What follows is a table of 15 crystals of three elements with their effective electron mass and band gap, each value calculated with SCAN in VASP. The geometries come from an earlier relaxation with PBEsol, not from these calculations.

```
crystal	electron mass (mₑ)	band gap (eV)
ScAlO3 (R-3)	3.921	5.12
TiSiO4 (F-43m)	3.917	4.61
Ca2Nb2O7 (Cmc2_1)	1.306	3.40
ScTaO4 (I4_1md)	0.938	3.66
SnSiO4 (P2_1)	0.529	2.96
AlBiO3 (R3c)	0.401	3.17
Si2PbN4 (P2_1/m)	0.400	1.19
KGaO2 (P6_3/mmc)	0.377	1.48
AlBP2 (Pmc2_1)	0.364	0.61
Lu2ZnO4 (I4/mmm)	0.347	0.92
Na3LiBr4 (Pm-3m)	0.337	5.12
MoTe3O12 (Im-3m)	0.324	0.84
GeSnO4 (Pnc2)	0.204	1.92
SrIn2P2 (P6_3/mmc)	0.099	0.73
Cd4TeSe3 (P-43m)	0.079	0.84
```

No crystal in the table has an effective electron mass above that of ScAlO3, which is 3.921 mₑ, or below that of Cd4TeSe3, which is 0.079 mₑ. The band gap and the effective electron mass broadly go together here, so that a larger band gap usually comes with a larger effective electron mass.

An example that does not follow the pattern is Na3LiBr4, whose band gap of 5.12 eV exceeds the 2.96 eV of SnSiO4, while the effective electron mass of Na3LiBr4 (0.337 mₑ) is smaller than that of SnSiO4 (0.529 mₑ). A further case is GeSnO4 set against AlBP2. Even though the band gap of GeSnO4 (1.92 eV) is larger than that of AlBP2 (0.61 eV), its effective electron mass is smaller, at 0.204 mₑ compared with 0.364 mₑ for AlBP2.